### Computed density and lattice parameter a for crystals with the wurtzite structure

We calculate density and lattice parameter a for 13 crystals with the wurtzite structure with PBE+D4, running VASP, and list the results below. The mean atomic mass is not a calculated result. It follows directly from the formula.

<table>
<tr><th>crystal</th><th>density (g/cm³)</th><th>a (Å)</th><th>mean atomic mass (u)</th></tr>
<tr><td>ZnO</td><td>5.6</td><td>3.260</td><td>40.69</td></tr>
<tr><td>GaP</td><td>4.2</td><td>3.827</td><td>50.35</td></tr>
<tr><td>GaSb</td><td>5.6</td><td>4.305</td><td>95.74</td></tr>
<tr><td>AlAs</td><td>3.7</td><td>3.998</td><td>50.95</td></tr>
<tr><td>InAs</td><td>5.5</td><td>4.311</td><td>94.87</td></tr>
<tr><td>InN</td><td>6.8</td><td>3.551</td><td>64.41</td></tr>
<tr><td>GaAs</td><td>5.3</td><td>3.991</td><td>72.32</td></tr>
<tr><td>AlSb</td><td>4.2</td><td>4.338</td><td>74.37</td></tr>
<tr><td>SiC</td><td>3.2</td><td>3.072</td><td>20.05</td></tr>
<tr><td>BiSb</td><td>6.8</td><td>5.297</td><td>165.37</td></tr>
<tr><td>InSb</td><td>5.6</td><td>4.611</td><td>118.29</td></tr>
<tr><td>AlN</td><td>3.3</td><td>3.105</td><td>20.49</td></tr>
<tr><td>BN</td><td>3.5</td><td>2.543</td><td>12.41</td></tr>
</table>

The mean atomic mass and the lattice parameter a tend to rise together here: a higher mean atomic mass usually comes with a larger lattice parameter a. Compare GaSb with AlSb: the mean atomic mass of GaSb is higher (95.74 u against 74.37 u), and still its lattice parameter a is smaller, at 4.305 Å against 4.338 Å. BiSb has the largest lattice parameter a in the table, at 5.297 Å, and BN the smallest, at 2.543 Å.